# Table of mean nearest-neighbour distance and surface energy for films that contain selenium

The table below lists mean nearest-neighbour distance and surface energy for 11 films that contain selenium. These are calculated values, obtained with Stillinger-Weber using LAMMPS.

| crystal | crystal structure | film | mean nearest-neighbour distance (Å) | surface energy (J/m²) |
|---|---|---|---|---|
| Zn3SeS2(11-20) | P3m1 | 7.7 Å | 2.36 | 1.09 |
| Zn3Se2S(100) | Cmc2_1 | 17.6 Å | 2.39 | 0.98 |
| Zn6Se5S(010) | Cm | 12.1 Å | 2.41 | 0.96 |
| ZnSe(110) | zinc blende | 12.2 Å | 2.45 | 0.95 |
| Cd3SeS2(010) | Imm2 | 18.8 Å | 2.54 | 0.90 |
| ZnCd2Se2S(100) | I-4m2 | 10.5 Å | 2.50 | 0.87 |
| ZnCdSe2(11-20) | R3m | 10.3 Å | 2.49 | 0.83 |
| ZnHgSeS(11-20) | P3m1 | 8.3 Å | 2.43 | 0.79 |
| CdSe(110) | zinc blende | 10.8 Å | 2.62 | 0.78 |
| Zn3CdHg2Se6(010) | Cm | 6.3 Å | 2.50 | 0.70 |
| HgSe(110) | zinc blende | 6.6 Å | 2.63 | 0.53 |

HgSe(110) has the largest mean nearest-neighbour distance, at 2.63 Å, while Zn3SeS2(11-20) has the smallest, at 2.36 Å. In most cases, a crystal whose surface energy is higher has a mean nearest-neighbour distance that is smaller. The trend does not hold everywhere. Cd3SeS2(010) has a higher surface energy than ZnHgSeS(11-20) (0.90 J/m² vs. 0.79 J/m²), and still its mean nearest-neighbour distance (2.54 Å) is larger than that of ZnHgSeS(11-20) (2.43 Å).